Calculations with G0W0@LDA in ABINIT 10.8.3 gave the band gaps of 10 crystals of four elements. The table shows the results. All structures were first relaxed with PBEsol. The calculations here used those structures. Unlike the other columns, the mean atomic mass is not computed. It is fixed by the formula.

```
crystal	structure	band gap (eV)	mean atomic mass (u)
KTiCuN2	P-4m2	1.65	35.7
Na2MgZnAs2	P-4m2	1.03	47.6
Sr2H2BrCl	P4mm	5.93	48.8
KSr2AsCl2	P-6m2	0.88	60.0
KSr2AsBr2	P-6m2	0.98	74.8
KHfPBr2	P-6m2	1.77	81.7
NaSr2AsI2	P-6m2	1.41	87.8
KSr2AsI2	P-6m2	1.59	90.5
KPb2PCl2	P-6m2	0.84	92.6
RbPbI2Br	Pmmm	3.11	125.3
```

The smallest band gap belongs to KPb2PCl2 (0.84 eV). The largest belongs to Sr2H2BrCl (5.93 eV). There is no clear trend between the band gap and the mean atomic mass among these crystals. The 4 crystals that contain bromine have a mean band gap of 2.95 eV. The others have a mean of 1.23 eV.